### Band gap and mean nearest-neighbour distance of films with (100) faces that contain oxygen

Using VASP 6.6.1, the band gap and mean nearest-neighbour distance were calculated at the PBE level for 9 films with (100) faces that contain oxygen, and the values are summarised in the following table.

| crystal | crystal structure | film | band gap (eV) | mean nearest-neighbour distance (Å) |
|---|---|---|---|---|
| SiO2(100) | rutile | 6.4 Å | 4.553 | 1.739 |
| YClO(100) | P4/nmm | 9.8 Å | 4.203 | 2.439 |
| Mg3ZnO4(100) | I4/mmm | 8.5 Å | 2.306 | 2.114 |
| Ga2O3(100) | C2/m | 12.1 Å | 2.000 | 1.888 |
| ZnSiO3(100) | C2/m | 17.8 Å | 1.325 | 1.812 |
| Na2LiCo3O6(100) | C2/m | 6.3 Å | 0.347 | 1.977 |
| NbVO4(100) | Imm2 | 4.0 Å | 0.255 | 1.843 |
| K3PtO2(100) | P4_2/mnm | 9.4 Å | 0.000 | 2.259 |
| Nb3W3S2O10(100) | – | 11 Å, S at the surface | 0.000 | 2.047 |

The data show no consistent trend linking the mean nearest-neighbour distance to the band gap. Of the crystals considered, YClO(100) has the largest mean nearest-neighbour distance, at 2.439 Å, whereas SiO2(100), at 1.739 Å, has the smallest.